**Results for crystals that contain rhodium: electron mean free path at 300 K, electron–phonon coupling constant and density**

Calculations with r2SCAN in the unnamed plane-wave code gave the electron mean free path at 300 K, electron–phonon coupling constant and density of the 8 crystals that contain rhodium shown below.

```json
[
  {"crystal": "SrRhGe3", "structure": "I4mm", "electron mean free path at 300 K (nm)": 8, "electron–phonon coupling λ": 0.449, "density (g/cm³)": 6.7},
  {"crystal": "Al3NiRh2", "structure": "P4/mmm", "electron mean free path at 300 K (nm)": 24, "electron–phonon coupling λ": 0.332, "density (g/cm³)": 7.5},
  {"crystal": "LaRh2Ge2", "structure": "I4/mmm", "electron mean free path at 300 K (nm)": 9, "electron–phonon coupling λ": 0.297, "density (g/cm³)": 8.7},
  {"crystal": "Al4CoNi2Rh", "structure": "Pmmm", "electron mean free path at 300 K (nm)": 16, "electron–phonon coupling λ": 0.233, "density (g/cm³)": 6.7},
  {"crystal": "Al5Rh", "structure": "I4/mcm", "electron mean free path at 300 K (nm)": 7, "electron–phonon coupling λ": 0.377, "density (g/cm³)": 4.0},
  {"crystal": "Cu3Rh", "structure": "Cmmm", "electron mean free path at 300 K (nm)": 10, "electron–phonon coupling λ": 0.291, "density (g/cm³)": 10.0},
  {"crystal": "AlRh", "structure": "CsCl type", "electron mean free path at 300 K (nm)": 60, "electron–phonon coupling λ": 0.116, "density (g/cm³)": 8.2},
  {"crystal": "CuRh2", "structure": "I4/mmm", "electron mean free path at 300 K (nm)": 4, "electron–phonon coupling λ": 0.479, "density (g/cm³)": 11.4}
]
```

The electron mean free path at 300 K and the density show no evident connection here.